The table lists the band gaps of 17 crystals that contain sodium, calculated with MS2 in VASP. Before these calculations, the structures were relaxed with a different method, r2SCAN. The mean atomic mass in the table is not a calculated result but follows directly from the formula.

```
crystal        structure  band gap (eV)  mean atomic mass (u)
NaLiB2C2           P-6m2           1.29                  12.6
NaNO2               Imm2           2.90                  17.2
RbNaBeF4            P6_3           6.75                  27.6
NaBeAgF4            P6_3           2.69                  30.8
NaMoO3F           P2_1/m           3.52                  31.0
NaLaTi2O6         P4/mmm           2.36                  35.4
K3NaTe2O6            P-3           3.76                  41.0
NaLaZr2O6         P4/mmm           3.44                  44.0
NaLaNb2O6         P4/mmm           0.00                  44.4
NaLaSn2O6         P4/mmm           2.08                  49.5
NaLaHf2O6         P4/mmm           3.83                  61.5
NaSc2AgSe4        P4/mmm           0.00                  67.1
NaSb              P2_1/c           0.63                  72.4
NaSc2AgTe2Se2     P4/mmm           0.00                  79.2
Ba3NaN          P6_3/mmc           0.00                  89.8
NaSc2AgTe4        P4/mmm           0.00                  91.4
NaPt4Sb2            R-3m           0.00                 149.5
```

Crystals with a higher mean atomic mass mostly have a smaller band gap. An exception is NaLaHf2O6, whose mean atomic mass of 61.5 u is higher than that of NaLiB2C2 (12.6 u), while its band gap, 3.83 eV, is larger than that of NaLiB2C2, 1.29 eV. For the 3 crystals that contain fluorine, the mean band gap comes to 4.32 eV. The remaining crystals have a mean of 1.45 eV.